# Computed mean nearest-neighbour distance, longitudinal speed of sound and Poisson's ratio for crystals that contain aluminium

We calculated the mean nearest-neighbour distance, longitudinal speed of sound and Poisson's ratio of 9 crystals that contain aluminium. The method was PBE, and the runs were done in the unnamed plane-wave code.

```
crystal,mean nearest-neighbour distance (Å),longitudinal speed of sound (km/s),Poisson's ratio
GaAlSb2 (C2/m),2.860,3.88,0.27
K2NaAlAsP (Ima2),2.830,4.23,0.23
Al2Cu2Pt (C2/m),2.572,4.70,0.37
Al3In3Bi3AsP2 (Cm),2.549,3.75,0.28
AlInBiP (R3m),2.532,3.83,0.28
AlGa2SbAs2 (Pm),2.514,4.65,0.24
AlIn6N7 (C2/m),2.230,6.15,0.25
GaAlN2 (R-3m),2.071,8.89,0.21
Al5InN6 (P31m),1.920,8.91,0.25
```

In the table, GaAlSb2 has the largest mean nearest-neighbour distance. That value is 2.860 Å. At the other end sits Al5InN6, with 1.920 Å. Now compare the longitudinal speed of sound with the mean nearest-neighbour distance. Crystals whose longitudinal speed of sound is higher mostly have a smaller mean nearest-neighbour distance. This is a tendency, not a strict rule. GaAlSb2 and Al3In3Bi3AsP2 break the pattern. The longitudinal speed of sound of GaAlSb2 is higher: 3.88 km/s against 3.75 km/s. But its mean nearest-neighbour distance is larger: 2.860 Å against 2.549 Å.